Calculated values of the density, formation energy and mean nearest-neighbour distance are reported for 10 crystals that contain manganese. VASP was used throughout, with TM as the method.

```
crystal,structure,density (g/cm³),formation energy (eV/atom),mean nearest-neighbour distance (Å)
SrMnSO6,P312,4.25,-1.8566,1.794
SrMnSeO6,P312,4.64,-1.7587,1.903
MnSi2,P4/mmm,4.76,-0.1891,2.326
SrMnWO6,P312,5.82,-2.3443,1.978
MnZn2,P4/mmm,6.32,0.2789,2.519
MnAlCu2,Heusler,6.97,-0.1357,2.529
MnAlNi2,Heusler,7.07,-0.4113,2.477
MnCd2,P4/mmm,7.26,0.3385,2.757
MnAlCo2,Heusler,7.42,-0.4050,2.439
MnSn2,P4/mmm,7.53,0.0459,2.760
```

Crystals with a higher formation energy tend to have a larger mean nearest-neighbour distance as well. Contrary to this tendency, MnSi2 has a higher formation energy than MnAlNi2 (−0.1891 eV/atom against −0.4113 eV/atom), while its mean nearest-neighbour distance is smaller (2.326 Å against 2.477 Å).

The synthesizability of these crystals cannot be inferred from calculations of this kind, and a number of them exist only on paper.